Below are mean nearest-neighbour distance and density of states near the Fermi level of 9 crystals that contain platinum. They come from r2SCAN+D3(BJ) calculations run in VASP. Unlike the other columns, the mean atomic mass follows from the formula and was not calculated.

```
crystal,structure,mean nearest-neighbour distance (Å),mean atomic mass (u),DOS within 0.2 eV of the Fermi level (states/eV per atom)
Pt3TeSe5,P3m1,2.5435,123.1,0.281
PtTeS,P3m1,2.5391,118.2,0.221
TiPtTe2S2,P2/m,2.5117,93.7,0.246
TiPtTeSe3,Pm,2.5061,101.2,0.117
Pt2Se3S,Cm,2.4563,109.9,0.072
Pt2Se3S,Pm,2.4556,109.9,0.070
PtS2,P6_3/mmc,2.4344,86.4,0.607
NbPtS4,P2/m,2.4199,69.4,0.571
TaPt2S6,C2/m,2.4000,84.8,0.500
```

The mean atomic mass and the mean nearest-neighbour distance tend to rise together. The tendency does not hold for Pt2Se3S (Pm) and TiPtTe2S2. Pt2Se3S (Pm) has a higher mean atomic mass (109.9 u vs. 93.7 u). Its mean nearest-neighbour distance is nonetheless smaller (2.4556 Å vs. 2.5117 Å). Pt3TeSe5 has the largest mean nearest-neighbour distance in the table, at 2.5435 Å. TaPt2S6 has the smallest, at 2.4000 Å.